### A table of mean nearest-neighbour distance and density for crystals that contain manganese

We calculated the mean nearest-neighbour distance and density of 15 crystals that contain manganese with SevenNet-0, using SevenNet. The results are shown in the table below. The mean atomic mass is not a result of the calculations. It follows directly from the chemical formula.

```
crystal             structure  mean nearest-neighbour distance (Å)  density (g/cm³)  mean atomic mass (u)
MnHg                CsCl type                               2.8877           11.445                127.76
MnAu                CsCl type                               2.7959           12.431                125.95
MnCo3Ni2Pt2              C2/m                               2.5776           12.340                 92.41
Ti2MnOs               Heusler                               2.6384           10.010                 85.23
MnHgO3       cubic perovskite                               2.0798            8.891                 60.70
Mn3Ga                   Pm-3n                               2.3335            8.361                 58.63
VMnGaNi                 F-43m                               2.5110            7.981                 58.57
NbMnAlCo                F-43m                               2.5910            7.248                 58.44
MnNi                   P4/mmm                               2.5254            7.609                 56.82
MnFe2               CdI2 type                               2.4290            8.189                 55.54
MgMnGe                 P4/nmm                               2.5864            5.180                 50.62
Sc2MnS4                spinel                               2.4638            3.033                 39.01
Mn4AlGaB4                C2/m                               2.0047            6.419                 35.97
MnN                  wurtzite                               1.8675            5.751                 34.47
MnCO3                    R-3c                               1.4848            3.550                 22.99
```

Of all the crystals in the table, MnAu has the highest density, at 12.431 g/cm³, and Sc2MnS4 has the lowest density, at 3.033 g/cm³. Comparing any two crystals in the table, the one with the higher density will usually have the higher mean atomic mass too. This is a general pattern rather than a rule without exceptions.

MnFe2 does not follow this pattern. Its density of 8.189 g/cm³ is higher than the 7.248 g/cm³ of NbMnAlCo, yet its mean atomic mass, 55.54 u, is lower than that of NbMnAlCo (58.44 u). Density is the mean atomic mass divided by the volume per atom. For NbMnAlCo the volume per atom is 13.4 Å³, while for MnFe2 it is 11.3 Å³. This difference in volume explains why NbMnAlCo is less dense than MnFe2, even with its heavier atoms.